This table holds calculated distance to the site's neighbours and change in volume per atom for 12 selenium-doped crystals that contain sulfur. The calculations used SevenNet-0 and were run in SevenNet.

| crystal | crystal structure | defect | mean distance to neighbours (Å) | change in volume (%) |
|---|---|---|---|---|
| In2CdS4 | spinel | Se-doped, cell of 28 atoms | 2.73 | 0.92 |
| FeAsS | P2_1/c | Se-doped, cell of 36 atoms | 2.42 | 0.33 |
| Sr3Sc2Cu2S2O5 | I4/mmm | Se-doped, cell of 28 atoms | 2.61 | 1.20 |
| ZrSn3S8 | R-3m | Se-doped, cell of 24 atoms | 2.71 | 0.91 |
| KS | P-62m | Se-doped, cell of 36 atoms | 2.31 | 0.73 |
| NaBiS2 | R-3m | Se-doped, cell of 28 atoms | 2.96 | 0.88 |
| Cu3AsS4 | P-43m | Se-doped, cell of 32 atoms | 2.44 | 1.21 |
| NaS2 | I-42d | Se-doped, cell of 24 atoms | 2.27 | 0.98 |
| ZnS | R3m | Se-doped, cell of 32 atoms | 2.44 | 0.98 |
| CdS | wurtzite | Se-doped, cell of 36 atoms | 2.66 | 0.75 |
| Cu2GeS3 | Imm2 | Se-doped, cell of 30 atoms | 2.41 | 1.11 |
| LaCuSO | P4/nmm | Se-doped, cell of 32 atoms | 2.59 | 1.03 |

In this table, the distance to the site's neighbours and the change in volume per atom show no clear relation.